Table of formation energy, lattice parameter c and effective hole mass for crystals of space group I-42d that contain oxygen

For 8 crystals of space group I-42d that contain oxygen, the formation energy, lattice parameter c and effective hole mass were calculated with PBEsol using VASP. The results are collected in the following table.

<table>
<tr><th>crystal</th><th>formation energy (eV/atom)</th><th>c (Å)</th><th>hole mass (mₑ)</th></tr>
<tr><td>ZnBeO2</td><td>-2.130</td><td>7.9474</td><td>1.0</td></tr>
<tr><td>BeSnO2</td><td>-1.707</td><td>7.0758</td><td>0.6</td></tr>
<tr><td>MgZnO2</td><td>-2.090</td><td>9.1918</td><td>1.0</td></tr>
<tr><td>Zn2SiO4</td><td>-2.097</td><td>6.4374</td><td>2.7</td></tr>
<tr><td>SrGeH2O4</td><td>-1.961</td><td>6.6993</td><td>2.7</td></tr>
<tr><td>Cd2GeO4</td><td>-1.402</td><td>6.8789</td><td>1.6</td></tr>
<tr><td>GePbH2O4</td><td>-1.398</td><td>6.7842</td><td>1.9</td></tr>
<tr><td>MgCdO2</td><td>-1.855</td><td>9.4653</td><td>0.8</td></tr>
</table>

As a rule, though not without exceptions, a larger lattice parameter c is accompanied by a smaller effective hole mass. The trend does not hold for all pairs. The lattice parameter c of MgZnO2 is larger than that of BeSnO2 (9.1918 Å against 7.0758 Å), but its effective hole mass is larger (1.0 mₑ against 0.6 mₑ). Averaged over the 3 crystals that contain germanium, the effective hole mass is 2.1 mₑ. The average for the other crystals is 1.2 mₑ.